Table of band gap and density for crystals that contain caesium

For 9 crystals that contain caesium we give the band gap and density. All values were computed with r2SCAN using VASP.

| crystal | structure | band gap (eV) | density (g/cm³) |
|---|---|---|---|
| CsLuSe2 | R-3m | 2.169 | 6.165 |
| CsLuSeS | P2/m | 2.211 | 5.854 |
| CsLaP2O7 | P4/mmm | 0.000 | 5.440 |
| CsPbI2Br | P4/mmm | 1.745 | 4.668 |
| Cs2MgPbBr6 | P4/mmm | 2.473 | 4.398 |
| Cs2MgCdBr6 | P-3m1 | 3.924 | 4.278 |
| CsKSnH6O6 | R3 | 4.291 | 3.732 |
| CsKGe2Br6 | Pm | 3.465 | 3.623 |
| Cs2NaInCl6 | Fm-3m | 3.752 | 3.482 |

- At 4.291 eV, the band gap of CsKSnH6O6 is the largest in the table. That of CsLaP2O7, 0.000 eV, is the smallest.
- There is a general tendency for the band gap to decrease as the density increases.
- Compare CsLuSe2 with CsLaP2O7: the density is 6.165 g/cm³ and 5.440 g/cm³ respectively, so CsLuSe2 has the higher density, yet its band gap is larger (2.169 eV against 0.000 eV).
- Likewise, CsLuSeS and CsPbI2Br do not follow the pattern. CsLuSeS has the higher density, 5.854 g/cm³ against 4.668 g/cm³. Its band gap, however, is larger than the one obtained for CsPbI2Br: 2.211 eV compared with 1.745 eV.

Calculations of this kind do not show whether all of these crystals can be made, and some exist only on paper.